This report covers 7 films that contain rubidium. For each of them I calculated the band gap and ionisation energy with rSCAN in VASP, and the table gives the values. Before these calculations, the structures had been relaxed with PBEsol.

```
crystal	crystal structure	film	band gap (eV)	ionisation energy (eV)
CsRbCu2O4(010)	Amm2	12.7 Å	0.683	3.909
Cs2RbBr3(001)	–	10 Å, Cs at the surface	4.878	5.731
RbKCl2(11-20)	R-3m	11.3 Å	5.028	6.055
RbBr(001)	–	10 Å, Rb at the surface	4.939	6.168
RbK2Br3(001)	–	10 Å, K at the surface	4.886	6.368
RbC2N3(100)	Pbcm	8.6 Å	4.979	6.547
RbAg2Br3(001)	–	10 Å, Ag at the surface	1.867	7.122
```

Among these results, CsRbCu2O4(010) has the lowest ionisation energy (3.909 eV) and RbAg2Br3(001) the highest ionisation energy (7.122 eV). The values of ionisation energy do not follow the band gap in any obvious way.